**Crystals that contain indium: effective hole mass and formation energy**

Listed are 8 crystals that contain indium with their effective hole mass and formation energy, as calculated with revTPSS in VASP.

```
crystal             hole mass (mₑ)  formation energy (eV/atom)
Sc3AlInN5 (R3m)                0.6                       -1.35
Y3AlInN5 (R3m)                 0.6                       -1.19
In2CdS4 (spinel)               0.9                       -0.62
Al3In2As3P2 (Imm2)             0.2                       -0.35
AlGaInP3 (P3m1)                0.3                       -0.34
Al2Ga2InAs5 (Cm)               0.2                       -0.33
Al3InSbAsP2 (Pm)               0.2                       -0.29
Al2Ga2InSb5 (Cm)               0.1                       -0.07
```

The effective hole mass and the formation energy largely run against each other: a larger effective hole mass usually comes with a lower formation energy. Against this tendency, In2CdS4 has a larger effective hole mass than Sc3AlInN5 (0.9 mₑ against 0.6 mₑ) and still a higher formation energy (-0.62 eV/atom against -1.35 eV/atom). The effective hole mass ranges from 0.1 mₑ for Al2Ga2InSb5 to 0.9 mₑ for In2CdS4.